Calculated transverse speed of sound, band gap and elastic constant C44 for crystals that contain sulfur

Using VASP with PBEsol, the transverse speed of sound, band gap and elastic constant C44 of 6 crystals that contain sulfur were calculated, and they are listed in the following table.

| crystal | structure | transverse speed of sound (km/s) | band gap (eV) | C44 (GPa) |
|---|---|---|---|---|
| KYS2 | R-3m | 3.1 | 2.172 | 28.72 |
| AgGaS2 | P3m1 | 2.2 | 0.708 | 17.21 |
| MgCdSnS3 | P3m1 | 2.6 | 0.516 | 37.77 |
| Sn3SeS2 | P-3m1 | 2.4 | 0.000 | 51.94 |
| GeSn3S4 | R3m | 1.9 | 0.000 | 35.94 |
| TlAgS2 | I-42d | 1.5 | 0.000 | 21.54 |

The transverse speed of sound and the band gap tend to rise together: a higher transverse speed of sound usually goes with a larger band gap. The tendency does not hold for MgCdSnS3 and AgGaS2. Although the transverse speed of sound of MgCdSnS3 is higher (2.6 km/s against 2.2 km/s), its band gap is smaller (0.516 eV against 0.708 eV). The band gaps here come from PBEsol, which usually gives smaller values than measurements.